**Table of mean nearest-neighbour distance, work function and surface energy for films with (010) faces that contain silicon**

For this exercise we computed the mean nearest-neighbour distance, work function and surface energy of 18 films with (010) faces that contain silicon with PBE, using VASP 6.6.1, and collected the results in the following table.

```
crystal          crystal structure    film  mean nearest-neighbour distance (Å)  work function (eV)  surface energy (J/m²)
Si2C(010)                     C2/m   8.1 Å                               1.7586                4.50                  1.370
CoCuSi2(010)                Pmn2_1  10.4 Å                               2.3107                4.69                  1.690
ZrHfCo4Si4(010)               C2/m   3.7 Å                               2.3176                4.66                  2.329
NiPtSi2(010)                Pmc2_1   5.9 Å                               2.3246                4.74                  1.927
Ni2SiGe(010)                Pmn2_1  16.2 Å                               2.3279                4.69                  1.623
CoAuSi2(010)                Pmc2_1  12.0 Å                               2.3338                4.35                  1.347
Ni3PdSiGe(010)              P2_1/m   7.5 Å                               2.3575                4.79                  1.633
RhSi(010)                   P2_1/c   6.9 Å                               2.3826                4.60                  1.677
PdSi(010)                     Pnma   6.9 Å                               2.3969                4.60                  1.301
Pt2SiGe(010)                Pmc2_1  18.3 Å                               2.4300                4.59                  1.594
TiVSi4(010)                   Amm2   5.2 Å                               2.4762                4.50                  1.889
WSiGe(010)                    Cmcm   4.0 Å                               2.5192                4.39                  1.516
ZrTiSi2(010)                Pmc2_1  10.4 Å                               2.5254                3.75                  2.262
W3Si5Ge(010)                  Fmm2   6.9 Å                               2.5320                4.34                  2.298
HfPtSi2(010)                Pmc2_1  20.4 Å                               2.5512                3.46                  2.424
ZrSi(010)                     Pnma   9.5 Å                               2.5655                3.51                  1.784
Ti2SiGe(010)                  C2/m   3.7 Å                               2.6265                3.81                  1.605
YbZrSi2(010)                  Amm2   8.2 Å                               2.6365                3.60                  1.549
```

As for the mean nearest-neighbour distance, the two ends of the range are marked by YbZrSi2(010) with 2.6365 Å and by Si2C(010) with 1.7586 Å. As a rule, though not without exceptions, the crystals whose work function is larger are those whose mean nearest-neighbour distance is smaller. You can see an exception in Ni3PdSiGe(010) and Si2C(010): Ni3PdSiGe(010) has the larger work function of the two, 4.79 eV compared with 4.50 eV, and still its mean nearest-neighbour distance (2.3575 Å) is larger than that of Si2C(010) (1.7586 Å).